Crystals that contain sodium, computed effective electron mass, density, formation energy and mean nearest-neighbour distance

The table lists effective electron mass, density, formation energy and mean nearest-neighbour distance for 18 crystals that contain sodium, calculated with LDA in SIESTA 5.4.2.

| crystal | electron mass (mₑ) | density (g/cm³) | formation energy (eV/atom) | mean nearest-neighbour distance (Å) |
|---|---|---|---|---|
| CsNa2P (Heusler) | 0.30 | 3.44 | -0.304 | 3.21 |
| Na2LiSb (P6_3mc) | 0.10 | 2.96 | -0.501 | 2.87 |
| Na2SbPN4 (I-4) | 0.42 | 4.16 | -0.600 | 1.88 |
| Ba3Na3BiP2 (P-6) | 0.22 | 4.71 | -0.881 | 3.13 |
| Na2MgSnSe3S (Cm) | 0.23 | 3.41 | -0.909 | 2.54 |
| BaNaP (P-62m) | 0.29 | 3.95 | -0.914 | 3.06 |
| Na3AsS3 (R3c) | 0.95 | 2.80 | -0.987 | 2.51 |
| NaSiGeN3 (Cm) | 0.42 | 4.08 | -1.084 | 1.84 |
| KNaLi2Te2 (Pmma) | 0.24 | 3.57 | -1.094 | 2.94 |
| NaLiSi2Ge2N6 (Cm) | 0.39 | 4.01 | -1.108 | 1.81 |
| RbNaPb2I6 (P4/mmm) | 0.13 | 4.52 | -1.131 | 3.34 |
| Na7LiS4 (P-43m) | 0.29 | 1.94 | -1.244 | 2.72 |
| Na2Li2SeS (R3m) | 0.30 | 2.36 | -1.257 | 2.65 |
| Na3Li3Br2Cl4 (C2/m) | 0.37 | 2.79 | -2.000 | 2.58 |
| NaBrF (I4/mmm) | 0.61 | 3.78 | -2.081 | 2.26 |
| NaNbO3 (R3c) | 0.69 | 4.70 | -3.003 | 1.99 |
| KNaNb2O6 (R3) | 0.60 | 4.70 | -3.014 | 2.05 |
| Na2TaNbO6 (R3) | 0.60 | 6.00 | -3.065 | 2.00 |

Effective electron mass is largest for Na3AsS3, at 0.95 mₑ, and smallest for Na2LiSb, at 0.10 mₑ. Mean nearest-neighbour distance and effective electron mass tend to move in opposite directions: where mean nearest-neighbour distance is larger, effective electron mass is usually smaller. Na3AsS3 and NaLiSi2Ge2N6 go against this tendency. Na3AsS3 has the larger mean nearest-neighbour distance (2.51 Å against 1.81 Å), yet its effective electron mass is larger: 0.95 mₑ against 0.39 mₑ. With LDA, volumes usually come out slightly below measured values, and densities slightly above. Calculations of this kind leave open whether each crystal can be made. Some of them exist only on paper.